Results for crystals that contain arsenic: elastic constant C44 and estimated Vickers hardness

For 10 crystals that contain arsenic, the elastic constant C44 and estimated Vickers hardness were calculated with PET-OMAD-S, using UPET. The results are collected in the following table.

| crystal | structure | C44 (GPa) | estimated Vickers hardness (GPa) |
|---|---|---|---|
| AlIn4Sb2As3 | R3m | 20 | 3.5 |
| In8As4PN3 | R3m | 20 | 3.7 |
| Ga7As5P2 | R3m | 33 | 5.8 |
| Al4SbAsP2 | I-42m | 47 | 5.5 |
| Ga4As3N | P-43m | 58 | 6.9 |
| Ga4AsPN2 | P-42m | 74 | 10.1 |
| AlB2AsP2 | I-4m2 | 87 | 10.9 |
| B3SbAs2 | I-4m2 | 104 | 13.4 |
| B2AsN | P-4m2 | 168 | 19.2 |
| B4AsPN2 | P-42m | 199 | 24.4 |

Crystals that contain boron, of which there were 4, had a mean elastic constant C44 of 140 GPa, compared with 42 GPa for all others. The elastic constant C44 and the estimated Vickers hardness went largely together: a higher elastic constant C44 usually came with a higher estimated Vickers hardness. One exception was Al4SbAsP2: its elastic constant C44 was higher than that of Ga7As5P2 (47 GPa against 33 GPa), yet its estimated Vickers hardness, 5.5 GPa, was lower than the 5.8 GPa of Ga7As5P2.